# The surface energy and mean nearest-neighbour distance of films that contain magnesium

Listed here are 11 films that contain magnesium with their surface energy and mean nearest-neighbour distance, all calculated with MACE-MPA-0 using MACE 0.3.16.

<table>
<tr><th>crystal</th><th>crystal structure</th><th>film</th><th>surface energy (J/m²)</th><th>mean nearest-neighbour distance (Å)</th></tr>
<tr><td>MgCd4Te5(100)</td><td>Imm2</td><td>9.3 Å</td><td>0.2</td><td>2.806</td></tr>
<tr><td>MgTiO3(100)</td><td>C2/m</td><td>12.7 Å</td><td>0.2</td><td>1.876</td></tr>
<tr><td>MgHg4S5(100)</td><td>I-4m2</td><td>6.2 Å</td><td>0.3</td><td>2.511</td></tr>
<tr><td>MgZnCd2S4(11-20)</td><td>P3m1</td><td>6.0 Å</td><td>0.4</td><td>2.413</td></tr>
<tr><td>MgSe(110)</td><td>zinc blende</td><td>4.2 Å</td><td>0.4</td><td>2.499</td></tr>
<tr><td>MgAs2O6(100)</td><td>P4_2/mnm</td><td>4.5 Å</td><td>0.4</td><td>1.794</td></tr>
<tr><td>LiMg7(11-20)</td><td>P-6m2</td><td>6.3 Å</td><td>0.7</td><td>3.097</td></tr>
<tr><td>MgZn3Cd2O6(10-10)</td><td>P31m</td><td>10.2 Å</td><td>0.7</td><td>1.997</td></tr>
<tr><td>Mg2AlAgS4(100)</td><td>I-42m</td><td>8.5 Å</td><td>0.8</td><td>2.310</td></tr>
<tr><td>Mg2Ag5(001)</td><td>C2/m</td><td>19.8 Å</td><td>0.9</td><td>2.882</td></tr>
<tr><td>LiMgN(001)</td><td>Pnma</td><td>7.5 Å</td><td>1.7</td><td>2.015</td></tr>
</table>

Judged from this table, surface energy and mean nearest-neighbour distance are not related in any obvious manner.